# Computed formation energy, minimum optical phonon frequency, lattice parameter a and density for crystals of space group I-42m

The table lists the formation energy, minimum optical phonon frequency, lattice parameter a and density of 17 crystals of space group I-42m. All values come from calculations with SevenNet-0 in SevenNet.

```
crystal     formation energy (eV/atom)  min. optical phonon at Γ (cm⁻¹)  a (Å)  density (g/cm³)
Ag2HgSiTe4                      −0.127                               25  6.379            6.097
Li2HgSiTe4                      −0.461                               36  6.271            5.049
ZrHf2TiS8                       −1.321                               46  6.171            5.177
BaSrZr2O6                       −3.259                              −56  5.915            5.618
SrZr2PbO6                       −2.859                              −98  5.857            6.562
ZrZnCu2Se4                      −0.620                               29  5.778            5.206
SrCaZr2O6                       −3.240                             −135  5.768            4.828
Li2CdSnS4                       −0.866                               69  5.730            3.328
LaLuSc2O6                       −3.446                             −223  5.642            6.476
ZnCu2PbS4                       −0.364                               56  5.590            5.159
SrTi2PbO6                       −2.755                             −154  5.587            6.525
CaRu2PbO6                       −1.382                             −138  5.585            7.387
KLaTi2O6                        −3.051                             −146  5.537            5.046
BaHfGa2O6                       −2.355                             −225  5.519            7.659
BaAl2SnO6                       −2.353                             −189  5.501            5.907
SrZrAl2O6                       −3.030                             −210  5.244            5.241
Cu2HgSnO4                       −0.677                              −54  5.222            7.417
```

Li2CdSnS4 shows the highest minimum optical phonon frequency in the table, at 69 cm⁻¹, while BaHfGa2O6 shows the lowest minimum optical phonon frequency, at −225 cm⁻¹. Crystals with a higher formation energy tend to have a higher minimum optical phonon frequency as well, though not in every case. One exception involves BaHfGa2O6 and BaSrZr2O6. The formation energy of BaHfGa2O6 (−2.355 eV/atom) exceeds that of BaSrZr2O6 (−3.259 eV/atom), while its minimum optical phonon frequency (−225 cm⁻¹) is lower than that of BaSrZr2O6 (−56 cm⁻¹). Among the crystals that contain oxygen, 11 in number, the minimum optical phonon frequency averages −148 cm⁻¹. Among the rest it averages 44 cm⁻¹.

A negative value in the phonon table marks an imaginary frequency, and an imaginary frequency shows that the structure is not stable in this form.